Results for crystals of 5 elements: elastic constant C12 and mean nearest-neighbour distance

Using SevenNet and SevenNet-0, we obtained the elastic constant C12 and mean nearest-neighbour distance of 8 crystals of 5 elements, listed in the table that follows.

| crystal | C12 (GPa) | mean nearest-neighbour distance (Å) |
|---|---|---|
| TiNbAl5Cu2Rh5 (P4mm) | 147 | 2.59 |
| SrYCuAgO5 (P4mm) | 126 | 2.15 |
| ZrHfTiPb3O9 (P3m1) | 111 | 2.09 |
| BaCaZrTiO6 (P4mm) | 93 | 2.09 |
| Ba3VGa3Si2O14 (P321) | 67 | 1.87 |
| ZrSiGeSnO8 (I-4m2) | 63 | 1.78 |
| YTlAgAuO4 (P-6m2) | 62 | 2.13 |
| CsKNClO8 (I-4m2) | 17 | 1.69 |

Broadly, where the mean nearest-neighbour distance is larger, the elastic constant C12 is higher too. YTlAgAuO4 and Ba3VGa3Si2O14 run against this pattern. YTlAgAuO4 has the larger mean nearest-neighbour distance (2.13 Å vs. 1.87 Å), and still its elastic constant C12, 62 GPa, is lower than the 67 GPa found for Ba3VGa3Si2O14. With a nearly equal mean nearest-neighbour distance (2.15 Å versus 2.13 Å), SrYCuAgO5 and YTlAgAuO4 still have a markedly different elastic constant C12, 126 GPa versus 62 GPa. Whether all of these crystals can actually be made is not something these calculations can answer, and some of them are purely hypothetical.